We calculate maximum atomic spin moments for 16 crystals that contain cobalt with r2SCAN, using VASP, and list them below. The geometries are those relaxed beforehand with PBEsol. The calculations do not produce the mean atomic mass. The formula determines it. These calculations do not show whether all of these crystals can be made. Some exist only on paper.

```
crystal	structure	mean atomic mass (u)	max. spin moment of an atom (μB)
Fe4CoNi3	I4/mmm	57.3	2.81
TaCoNiRu	F-43m	99.9	2.00
MnCoPt6	Pmm2	160.5	3.95
CoCu2SnSe4	Fmm2	77.6	2.18
Co2NF	R3m	37.7	2.04
MnFeCoNi5	Pmmm	57.9	3.48
FeCoO2	P-3m1	36.7	3.75
CoNi2Ru3Si3	I-4m2	62.6	1.40
Fe2Co2NiPt	P4mm	80.6	2.94
FeCo2Pd	I4/mmm	70.0	2.97
CoNi2Cu	F-43m	60.0	1.97
YCo3Ni2	Cmmm	63.8	1.74
CoNi2Cu2	I4/mmm	60.7	1.90
LiCo3O6	C2/m	28.0	0.58
FeCoNi2	Pmm2	58.0	3.03
FeCoPt2	P4/mmm	126.2	3.32
```

Knowing the maximum atomic spin moment of a crystal here says little about its mean atomic mass. Of all entries, MnCoPt6 has the largest maximum atomic spin moment, 3.95 μB, and LiCo3O6 the smallest, 0.58 μB.